In this round I calculated extinction coefficient at 193 nm and formation energy for 18 crystals that contain aluminium using VASP with PBEsol, and I list the values here.

```
crystal       structure  extinction coefficient at 193 nm  formation energy (eV/atom)
AlGa4In3P8           Pm                              2.61                       −0.33
AlGa4In3Sb8          Pm                              2.16                       −0.07
LaTiAl2O6         P-3m1                              0.94                       −2.96
AlGa4In3As8          Pm                              2.50                       −0.25
LaAlO3             R-3c                              0.66                       −3.45
Al6As5N            P31m                              2.58                       −0.52
ScAl2Ag3O6         C2/m                              0.85                       −2.13
NaAl2Ag3B2S8         C2                              1.68                       −0.61
Mn4Al5Ni         P4/mmm                              2.50                       −0.33
AlAgS2             Amm2                              1.96                       −0.60
TiAlAg6            Pmm2                              1.72                       −0.01
AlCuS2            I-42d                              1.81                       −0.84
AlGa4In3N8           Pm                              1.31                       −0.45
La2AlInO6           R-3                              0.98                       −2.99
LaLuAl2O6         P-3m1                              0.91                       −3.23
Li2AlGaSe4          I-4                              1.98                       −0.97
AlGaTeS2           Pmm2                              1.90                       −0.71
Ti3NbAl12         Im-3m                              3.26                       −0.35
```

I see a general tendency for a higher extinction coefficient at 193 nm to go with a higher formation energy. The trend fails for Al6As5N and TiAlAg6. Al6As5N leads in extinction coefficient at 193 nm, 2.58 to 1.72, and yet its formation energy of −0.52 eV/atom is lower than the −0.01 eV/atom of TiAlAg6. Averaged over the 5 crystals that contain oxygen, the extinction coefficient at 193 nm is 0.87. For the rest it is 2.15.